Calculated with GFN1-xTB in tblite: maximum zone-centre phonon frequency without LO shift, elastic constant C44, elastic constant C13 and minimum optical phonon frequency for 9 crystals that contain indium.

| crystal | structure | max. phonon at Γ, no LO shift (cm⁻¹) | C44 (GPa) | C13 (GPa) | min. optical phonon at Γ (cm⁻¹) |
|---|---|---|---|---|---|
| AlIn2P3 | I-4m2 | 364.8 | 36 | 58.0 | 56 |
| Al4InP5 | R3m | 409.5 | 29 | 40.4 | 43 |
| AlIn4P5 | R3m | 370.1 | 24 | 44.3 | 35 |
| AlGaIn4P6 | P3m1 | 384.3 | 22 | 42.8 | 33 |
| In4AsP3 | P3m1 | 346.4 | 17 | 41.7 | 29 |
| AlIn6As2P5 | R3m | 364.9 | 20 | 43.4 | 22 |
| In3As2P | P6_3mc | 339.7 | 13 | 39.7 | 18 |
| Al2In5As3P4 | R3m | 363.0 | 17 | 41.8 | 15 |
| In4BiAsP2 | R3m | 318.7 | 14 | 38.7 | 12 |

Minimum optical phonon frequency tends to be higher where elastic constant C44 is higher. AlIn6As2P5 and In4AsP3 go against this: AlIn6As2P5 has the higher elastic constant C44 (20 GPa against 17 GPa) but the lower minimum optical phonon frequency (22 cm⁻¹ against 29 cm⁻¹). The elastic constant C44 of AlIn2P3, 36 GPa, is the highest in the table. That of In3As2P, 13 GPa, is the lowest. Crystals that contain arsenic (5 of them) average 16 GPa in elastic constant C44. The others average 28 GPa.